## Minimum direct gaps for a set of crystals of two elements

Using VASP with TPSS, we obtained the minimum direct gaps of 8 crystals of two elements, listed below. Structural relaxation was done separately, with rev-vdW-DF2. We list the mean atomic mass for reference. It follows from the formula.

| crystal | structure | minimum direct gap (eV) | mean atomic mass (u) |
|---|---|---|---|
| Sb2Se3 | Pnma | 0.889 | 96.1 |
| GeS | Cmcm | 1.030 | 52.3 |
| GeS | Pnma | 1.222 | 52.3 |
| GeS | wurtzite | 1.435 | 52.3 |
| MoS2 | P6_3/mmc | 1.670 | 53.4 |
| BN | P6_3/mmc | 3.667 | 12.4 |
| BN | Fmm2 | 4.645 | 12.4 |
| BN | R3m | 4.822 | 12.4 |

Among these crystals, BN (R3m) has the largest minimum direct gap (4.822 eV) and Sb2Se3 the smallest (0.889 eV). Crystals with a higher mean atomic mass tend to have a smaller minimum direct gap. MoS2 and GeS (Cmcm) go against this trend: MoS2 has the higher mean atomic mass of the two (53.4 u against 52.3 u), yet its minimum direct gap is larger (1.670 eV against 1.030 eV). For the 3 crystals that contain boron, the minimum direct gap averages 4.378 eV. The other crystals average 1.249 eV.